Computed values for crystals that contain oxygen: minimum direct gap, mean nearest-neighbour distance and formation energy

The following table contains the minimum direct gap, mean nearest-neighbour distance and formation energy of 17 crystals that contain oxygen. None of the values are measured. They were obtained from calculations with BLYP in SIESTA. The mean atomic mass is not a result of the calculations. It follows directly from the chemical formula.

```
crystal    structure  minimum direct gap (eV)  mean atomic mass (u)  mean nearest-neighbour distance (Å)  formation energy (eV/atom)
Hf3SiO8         Cmmm                     2.61                 57.63                               1.9608                       −3.30
Hf3SnO8         Amm2                     2.36                 65.18                               2.0764                       −3.17
MgTi2O5         Cmcm                     2.81                 25.00                               1.9145                       −3.25
ZrGeO4         P-4m2                     0.57                 37.98                               1.9914                       −2.34
PbTiO3          Amm2                     2.73                 60.61                               2.0000                       −2.49
MgZnIn4O8      F-43m                     1.27                 48.35                               2.1343                       −1.76
TiSiO4         F-43m                     4.15                 23.32                               1.6795                       −2.99
ZrHfO4          Cmmm                     3.39                 55.62                               2.1220                       −3.67
BaHfSi3O9      P-6c2                     4.90                 38.86                               1.7657                       −3.14
GaInO3           R-3                     1.18                 46.51                               2.0455                       −1.60
ZrTiPb2O6        R3m                     2.80                 64.95                               2.0892                       −2.64
CaV2O6          C2/m                     2.69                 26.44                               1.8070                       −2.88
Mg2CdO3         Immm                     2.21                 34.84                               2.1640                       −2.40
MgZn2O3       P6_3mc                     1.54                 33.84                               2.0189                       −2.08
Hf3TiO8         Amm2                     2.81                 59.28                               2.0154                       −3.59
Li3TaO4       Pmn2_1                     5.35                 33.22                               1.9314                       −2.73
HfGeO4         P-4m2                     0.57                 52.52                               1.9845                       −2.36
```

The crystals Hf3SnO8 and BaHfSi3O9 have nearly the same formation energy (−3.17 eV/atom and −3.14 eV/atom), but clearly different values of minimum direct gap (2.36 eV and 4.90 eV). As a rule, though not without exceptions, the crystals whose formation energy is higher are those whose minimum direct gap is smaller. The comparison of Li3TaO4 with Hf3SiO8 runs against this pattern. Although Li3TaO4 has a higher formation energy (−2.73 eV/atom versus −3.30 eV/atom), its minimum direct gap of 5.35 eV is larger than that of Hf3SiO8 (2.61 eV). ZrTiPb2O6 also departs from the tendency. Its formation energy of −2.64 eV/atom is higher than the −3.17 eV/atom of Hf3SnO8, yet its minimum direct gap, 2.80 eV, is larger than that of Hf3SnO8, which is 2.36 eV. Averaged over the 3 crystals that contain silicon, the minimum direct gap is 3.89 eV. For the remaining crystals the mean is 2.31 eV.